Computed work function and density of states near the Fermi level of films with (001) faces that contain silicon

The table lists the work function and density of states near the Fermi level of 8 films with (001) faces that contain silicon, calculated with LDA in CP2K 2026.2. A relaxation with PBE preceded these calculations and supplied the crystal structures.

| crystal | crystal structure | film | work function (eV) | DOS within 0.2 eV of the Fermi level (states/eV per atom) |
|---|---|---|---|---|
| ZrSi2(001) | Cmcm | 9.2 Å | 4.610 | 0.4 |
| NiSi(001) | Pnma | 11.2 Å | 4.531 | 0.4 |
| TiMo2Si6(001) | C222 | 19.5 Å | 4.743 | 0.4 |
| MnSi(001) | P2_13 | 6.8 Å | 4.330 | 0.7 |
| TiSiGe(001) | C2/c | 4.4 Å | 4.042 | 0.7 |
| TiSi2(001) | Cmcm | 3.6 Å | 4.511 | 0.8 |
| TiSi(001) | Pnma | 10.0 Å | 4.186 | 0.9 |
| Ti2MoSi6(001) | C222 | 6.5 Å | 4.002 | 0.9 |

Crystals with a larger work function generally have a lower density of states near the Fermi level. Take TiSi2(001) and TiSiGe(001). The work function of TiSi2(001) is larger, 4.511 eV against 4.042 eV, but its density of states near the Fermi level, 0.8 states/eV per atom, is higher than that of TiSiGe(001), 0.7 states/eV per atom. Of all entries, the largest work function belongs to TiMo2Si6(001) (4.743 eV) and the smallest work function to Ti2MoSi6(001) (4.002 eV).